The effective hole mass and formation energy of 9 crystals of space group C2/m were obtained from vdW-DF-C09 calculations run in SIESTA, and the results are tabulated here.

| crystal | hole mass (mₑ) | formation energy (eV/atom) |
|---|---|---|
| SiGeSn2O8 | 2.335 | -2.016 |
| Zr2SiGeO8 | 1.737 | -2.945 |
| Sn3Se2S4 | 0.569 | -0.516 |
| BiSeS | 0.517 | -0.428 |
| K4AgAuSb2 | 1.583 | -0.453 |
| Hf2SiGeO8 | 1.713 | -3.004 |
| ZrHf2Se2S4 | 0.490 | -1.702 |
| PSeS | 0.283 | -0.100 |
| ZrHf2S6 | 0.578 | -1.853 |

No crystal in the table had a formation energy above that of PSeS, which was -0.100 eV/atom, or below that of Hf2SiGeO8, which was -3.004 eV/atom. In most cases, a higher formation energy went with a smaller effective hole mass. The tendency did not hold for SiGeSn2O8 and Hf2SiGeO8. SiGeSn2O8 had a formation energy of -2.016 eV/atom and an effective hole mass of 2.335 mₑ, while Hf2SiGeO8 had -3.004 eV/atom and 1.713 mₑ, so the higher formation energy came with the larger effective hole mass. Another exception concerned K4AgAuSb2 and ZrHf2Se2S4. Although K4AgAuSb2 had the higher formation energy, at -0.453 eV/atom against -1.702 eV/atom, its effective hole mass was larger, at 1.583 mₑ against 0.490 mₑ for ZrHf2Se2S4. Of the crystals in the table, 3 contain germanium. Their formation energy averaged -2.655 eV/atom, whereas the others averaged -0.842 eV/atom.